Bulk modulus and longitudinal speed of sound for a set of crystals of space group P4/mmm

We calculated the bulk modulus and longitudinal speed of sound for 9 crystals of space group P4/mmm and collected the results in the table below. The method was SevenNet-l3i5, and the program was SevenNet.

```
crystal    bulk modulus (GPa)  longitudinal speed of sound (km/s)
BaSrZr2O6                 151                               6.922
Ti2MnFe                   227                               6.723
CsRbBr2                    14                               2.344
YCd4SbO4                   70                               3.904
GaAlP2                     93                               6.143
Ba2HfPbO6                 126                               5.342
Sr2SnPbO6                 119                               5.328
HfNbNi2                   172                               4.480
MnZn2Cu                   106                               4.372
```

The longitudinal speed of sound and the bulk modulus tended to move together. Crystals whose longitudinal speed of sound was higher mostly had a bulk modulus that was higher. The trend breaks for GaAlP2 and HfNbNi2. Although the longitudinal speed of sound of GaAlP2 is higher (6.143 km/s, compared with 4.480 km/s for HfNbNi2), the bulk modulus of GaAlP2 is lower (93 GPa, compared with 172 GPa). The bulk modulus was highest for Ti2MnFe at 227 GPa and lowest for CsRbBr2 at 14 GPa.